For 12 crystals that contain gallium I have put together the band gaps below. None of these numbers are measured. They come from PBE0@PBE calculations run in GPAW 26.7.0. Before these calculations, the structures were relaxed with PBE, which is a different method from the one used for the values here. I should add that the mean atomic mass was not calculated in the runs. You get it from the formula alone.

```
crystal             mean atomic mass (u)  band gap (eV)
AlGa3O6 (R3)                        33.2           5.39
LaGa2BiO6 (P4/mmm)                  58.3           4.61
GaAlN2 (P-4m2)                      31.2           4.60
Ga2CdO4 (spinel)                    45.1           3.77
AlGa2P3 (Imm2)                      43.2           3.03
Al2GaP3 (Imm2)                      36.1           2.94
AlGa5P6 (R3)                        46.8           2.80
Ga3InN4 (Pm)                        47.5           2.60
Ga4AsP3 (P-43m)                     55.8           2.58
AlGa3As2P2 (Pm)                     56.0           2.34
Ga2AsP (P-4m2)                      61.3           2.26
Al2Ga3As5 (Imm2)                    63.8           1.98
```

As a rough guide, the crystals whose mean atomic mass is higher are mostly the ones whose band gap is smaller. An example that does not fit is LaGa2BiO6, whose mean atomic mass of 58.3 u is higher than the 36.1 u of Al2GaP3, while its band gap, at 4.61 eV, is larger than the 2.94 eV of Al2GaP3. Of the crystals in the table, AlGa3O6 has the largest band gap (5.39 eV) and Al2Ga3As5 the smallest band gap (1.98 eV). Averaged over the 3 crystals that contain oxygen, the band gap is 4.59 eV. For the remaining crystals the mean is 2.79 eV.